## Computed values of mean nearest-neighbour distance and density for crystals of space group P-4m2

For 12 crystals of space group P-4m2, the mean nearest-neighbour distance and density were calculated with PBE+D3(BJ) in CP2K 2026.2, and the results are collected in the following table.

<table>
<tr><th>crystal</th><th>mean nearest-neighbour distance (Å)</th><th>density (g/cm³)</th></tr>
<tr><td>Mg2SeS</td><td>2.50</td><td>2.7</td></tr>
<tr><td>Cd6SeS5</td><td>2.56</td><td>4.9</td></tr>
<tr><td>In2SbP</td><td>2.66</td><td>5.2</td></tr>
<tr><td>In2SbAs</td><td>2.72</td><td>5.5</td></tr>
<tr><td>InBAs2</td><td>2.28</td><td>5.6</td></tr>
<tr><td>Ba3Ca2Bi3</td><td>3.49</td><td>5.8</td></tr>
<tr><td>In2AsN</td><td>2.34</td><td>6.1</td></tr>
<tr><td>In2SbN</td><td>2.40</td><td>6.3</td></tr>
<tr><td>AlInBi2</td><td>2.81</td><td>6.6</td></tr>
<tr><td>HgCdTe2</td><td>2.83</td><td>6.7</td></tr>
<tr><td>HgZnTe2</td><td>2.71</td><td>6.8</td></tr>
<tr><td>B2BiAs</td><td>2.18</td><td>7.5</td></tr>
</table>

- The largest mean nearest-neighbour distance in the table is found for Ba3Ca2Bi3 (3.49 Å), and the smallest mean nearest-neighbour distance for B2BiAs (2.18 Å).
- No clear relation between the density and the mean nearest-neighbour distance can be discerned in this table.
- In the series In2SbN 2.40 Å, In2SbP 2.66 Å, In2SbAs 2.72 Å, in which a single element is replaced by the next one down its group, the mean nearest-neighbour distance rises at each step.